Table of maximum zone-centre phonon frequency without LO shift, elastic constant C44, formation energy and bulk modulus for crystals of space group I4mm

The table lists the maximum zone-centre phonon frequency without LO shift, elastic constant C44, formation energy and bulk modulus of 9 crystals of space group I4mm, calculated with PET-OMat-S in UPET.

| crystal | max. phonon at Γ, no LO shift (cm⁻¹) | C44 (GPa) | formation energy (eV/atom) | bulk modulus (GPa) |
|---|---|---|---|---|
| Ti2TaC2N | 657.18 | 150.59 | -1.1177 | 270 |
| ZrHfNbN3 | 551.29 | 80.72 | -1.5487 | 261 |
| NiRhRu | 252.30 | 166.78 | 0.0720 | 241 |
| Ta2NbSiC2 | 652.67 | 52.18 | -0.3220 | 195 |
| NbCrWSi6 | 451.84 | 167.53 | -0.3591 | 188 |
| Nb3ZnNi | 237.16 | 41.44 | -0.0563 | 155 |
| Ni4Pd3SiGe4 | 316.91 | 2.40 | -0.3025 | 143 |
| InFeMo | 253.84 | 73.46 | 0.1969 | 133 |
| LaGaNi2Si | 335.62 | 24.35 | -0.6620 | 101 |

The maximum zone-centre phonon frequency without LO shift ranges from 237.16 cm⁻¹ for Nb3ZnNi to 657.18 cm⁻¹ for Ti2TaC2N. The formation energy and the maximum zone-centre phonon frequency without LO shift broadly move in opposite directions across the table. Ta2NbSiC2 and LaGaNi2Si depart from this. Ta2NbSiC2 has the higher formation energy (-0.3220 eV/atom against -0.6620 eV/atom), yet its maximum zone-centre phonon frequency without LO shift is higher (652.67 cm⁻¹ against 335.62 cm⁻¹).